### Computed formation energy, density of states near the Fermi level and mean nearest-neighbour distance of crystals that contain silicon

All values in the table come from LDA calculations in SIESTA, and they cover the formation energy, density of states near the Fermi level and mean nearest-neighbour distance of 17 crystals that contain silicon.

| crystal | structure | formation energy (eV/atom) | DOS within 0.2 eV of the Fermi level (states/eV per atom) | mean nearest-neighbour distance (Å) |
|---|---|---|---|---|
| Hf3IrSi4 | Pm | -0.708 | 0.37 | 2.5230 |
| Pd2PtIrSi4 | Pm | -0.714 | 0.22 | 2.4005 |
| NbMoSi4 | P4/mmm | -0.576 | 0.24 | 2.6160 |
| NbSi2 | I4/mmm | -0.544 | 0.31 | 2.6573 |
| TiTaSiC | R3m | -0.673 | 0.58 | 2.2573 |
| OsSi | CsCl type | -0.395 | 0.14 | 2.5349 |
| Zr3HfSi4 | Pm | -1.005 | 0.25 | 2.5683 |
| SiSbI | P3m1 | -0.051 | 0.46 | 2.7813 |
| Ru3Si2 | P-3m1 | -0.294 | 1.01 | 2.4044 |
| PtRu3Si3Ge | Pm | -0.547 | 0.49 | 2.4198 |
| Ti2WMoSi4 | Pm | -0.534 | 0.54 | 2.4904 |
| Si3Sn2C3 | R3m | 0.404 | 0.24 | 2.0089 |
| TiSi2 | Fddd | -0.679 | 0.36 | 2.5095 |
| SiSnC2 | Pmm2 | 0.737 | 0.35 | 1.8366 |
| Hf2AlSi2 | Immm | -0.725 | 0.39 | 2.5244 |
| Ti3VSi3Ge | Pm | -0.697 | 0.52 | 2.4533 |
| Hf2TiSi6 | C222 | -0.613 | 0.38 | 2.5912 |

The mean nearest-neighbour distance and the density of states near the Fermi level don't seem to be related in any clear way here. The largest mean nearest-neighbour distance belongs to SiSbI (2.7813 Å), while SiSnC2 has the smallest (1.8366 Å).